These are calculated values, not measured ones: mean nearest-neighbour distance and surface energy for 15 films that contain titanium, computed with SevenNet-0 using SevenNet.

```
crystal,crystal structure,film,mean nearest-neighbour distance (Å),surface energy (J/m²)
TiO2(001),Pbcn,9.8 Å,1.840,0.89
TiGeO4(001),P2_1/c,9.8 Å,1.855,0.93
ZrTiO4(100),Pmn2_1,3.9 Å,1.858,0.42
TiNbO4(010),Cmmm,13.6 Å,1.962,0.53
TiWC2(11-20),P-6m2,3.6 Å,2.007,2.02
TiO(100),C2/m,7.9 Å,2.026,1.25
TiWN(11-20),P3m1,4.5 Å,2.026,2.41
Sr2ZrTiO6(100),I4/m,8.4 Å,2.065,0.95
TiC(001),rock salt,12.9 Å,2.133,1.94
Ti2SO(010),Imm2,9.2 Å,2.158,1.18
Ti2FeS4(001),C2/m,15.8 Å,2.331,0.40
TiNiGe2(100),Pmn2_1,3.9 Å,2.407,1.02
TiNbSi4(010),Amm2,3.5 Å,2.478,1.68
TiSe(11-20),NiAs type,6.7 Å,2.507,0.56
TiVSi4(110),F222,4.0 Å,2.516,1.55
```

The extremes of the mean nearest-neighbour distance are TiVSi4(110) at 2.516 Å and TiO2(001) at 1.840 Å. The surface energy does not follow the mean nearest-neighbour distance in any clear way across these crystals.